For 11 crystals of space group Cc, the band gaps were calculated with r2SCAN in VASP 6.6.1. The results are listed in the table below. The crystal structures were relaxed beforehand with PBEsol. Unlike the calculated properties, the mean atomic mass requires nothing beyond the formula.

| crystal | mean atomic mass (u) | band gap (eV) |
|---|---|---|
| Ag2PbTe3 | 134.3 | 0.0 |
| AlGaInAs2P | 65.4 | 1.5 |
| Mg2HfSiO6 | 35.1 | 5.4 |
| ScSbSe3 | 80.7 | 0.5 |
| Cs4SnTeS3 | 97.1 | 2.2 |
| Mg2SiGeO6 | 24.5 | 4.1 |
| LiAsSe2 | 60.0 | 0.5 |
| AlIn3S4 | 62.5 | 1.7 |
| Li3TaTe2Se2 | 76.9 | 2.3 |
| Si3Ge3N8 | 29.6 | 3.9 |
| YSbSe3 | 89.5 | 0.5 |

- Of the crystals listed, Mg2HfSiO6 has the largest band gap, 5.4 eV, and Ag2PbTe3 has the smallest, 0.0 eV.
- Crystals with a larger band gap tend to have a lower mean atomic mass.
- Compare Cs4SnTeS3 (band gap 2.2 eV, mean atomic mass 97.1 u) with LiAsSe2 (band gap 0.5 eV, mean atomic mass 60.0 u). The band gap is larger for Cs4SnTeS3, but the mean atomic mass is higher, contrary to the tendency.
- Likewise, Li3TaTe2Se2 has a larger band gap than AlIn3S4 (2.3 eV versus 1.7 eV), while the mean atomic mass of Li3TaTe2Se2 is higher (76.9 u versus 62.5 u).
- Of the crystals in the table, 3 contain silicon. Their mean band gap is 4.5 eV, against 1.1 eV for the remaining crystals.